**Crystals that contain manganese: calculated net spin moment per atom and Fermi velocity**

The following table gathers calculated values of the net spin moment per atom and Fermi velocity for 10 crystals that contain manganese. All of them come from vdW-DF-cx calculations carried out in VASP.

\begin{tabular}{lrr}
\hline
crystal & net moment per atom (μB) & mean Fermi velocity (×10⁵ m/s) \\
\hline
MnCo (Cmmm) & 1.606 & 2.53 \\
MnCoIrSi (F-43m) & 1.253 & 5.69 \\
MnCo2Si (Heusler) & 1.249 & 5.14 \\
MnFeCoNi (Pmmm) & 1.026 & 2.47 \\
MnCoRuSi (F-43m) & 1.000 & 1.75 \\
MnAl (CsCl type) & 0.911 & 2.64 \\
MnAl2 (fluorite) & 0.892 & 4.26 \\
MnW (Cmmm) & 0.615 & 4.53 \\
MnB2 (P6/mmm) & 0.581 & 4.77 \\
TaMnAlRu (F-43m) & 0.233 & 2.26 \\
\hline
\end{tabular}

The net spin moment per atom does not follow the Fermi velocity in any recognisable way across this set. The Fermi velocity is highest for MnCoIrSi (5.69 ×10⁵ m/s) and lowest for MnCoRuSi (1.75 ×10⁵ m/s).